The table below lists 13 crystals with the Heusler structure that contain silver with their lattice parameter a, Poisson's ratio, elastic constant C12 and elastic constant C44, all calculated with PET-OMat-S in UPET 0.3.1.

| crystal | a (Å) | Poisson's ratio | C12 (GPa) | C44 (GPa) |
|---|---|---|---|---|
| TaCo2Ag | 6.035 | 0.37 | 180.3 | 102 |
| AlCo2Ag | 5.926 | 0.38 | 142.7 | 88 |
| TiCu2Ag | 6.122 | 0.36 | 120.9 | 81 |
| Ni2AgSn | 6.174 | 0.41 | 130.5 | 70 |
| CuAgPd2 | 6.239 | 0.41 | 129.7 | 67 |
| AlCu2Ag | 6.077 | 0.40 | 115.6 | 64 |
| LiAlAg2 | 6.338 | 0.29 | 59.6 | 55 |
| Cu2AgSn | 6.365 | 0.42 | 96.0 | 47 |
| Li2AlAg | 6.274 | 0.34 | 41.2 | 46 |
| MgInAg2 | 6.752 | 0.39 | 67.6 | 41 |
| MgScAg2 | 6.760 | 0.36 | 64.9 | 36 |
| Li2AgAu | 6.293 | 0.40 | 48.0 | 33 |
| Li2TlAg | 6.608 | 0.33 | 32.1 | 27 |

Of all the crystals listed, MgScAg2 has the largest lattice parameter a at 6.760 Å, while AlCo2Ag has the smallest at 5.926 Å. On the whole, the lattice parameter a goes down as the elastic constant C44 goes up: where the elastic constant C44 is higher, the lattice parameter a is mostly smaller. One exception is Ni2AgSn compared with AlCu2Ag: Ni2AgSn has the higher elastic constant C44 of the two (70 GPa against 64 GPa), yet its lattice parameter a is larger (6.174 Å against 6.077 Å).